This section records the electron affinity and minimum direct gap calculated for 12 films that contain aluminium. All values came from PBE+D3 calculations carried out in SIESTA 5.4.2. The structures used here had previously been relaxed with PBE.

```
crystal,crystal structure,film,electron affinity (eV),minimum direct gap (eV)
CaLaAlO4(100),I4mm,5.6 Å,1.45,2.381
AlGa4P5(100),I-4,13.1 Å,3.32,1.373
Al2O3(10-11),R-3c,6.0 Å,3.45,4.776
AlInAs2(11-20),R3m,4.2 Å,3.46,1.918
AlIn4P5(100),Imm2,4.1 Å,3.50,1.977
AlInP2(11-20),R3m,4.0 Å,3.53,2.179
AlCuNCl(11-20),P3m1,9.7 Å,3.61,1.612
Al2GaP3(100),I-4m2,7.8 Å,4.10,1.751
Al5As4P(11-20),R3m,8.0 Å,4.11,1.471
Al4BiSbAs2(11-20),R3m,10.7 Å,4.14,0.729
Al2AsP(11-20),R3m,11.9 Å,4.24,1.521
Al2Ga2InSb5(11-20),R3m,6.7 Å,4.43,0.395
```

On the whole, where the electron affinity was larger, the minimum direct gap was smaller. This tendency did not hold for AlInP2(11-20) and AlGa4P5(100). Although AlInP2(11-20) had the larger electron affinity (3.53 eV against 3.32 eV), its minimum direct gap of 2.179 eV was larger than the 1.373 eV of AlGa4P5(100).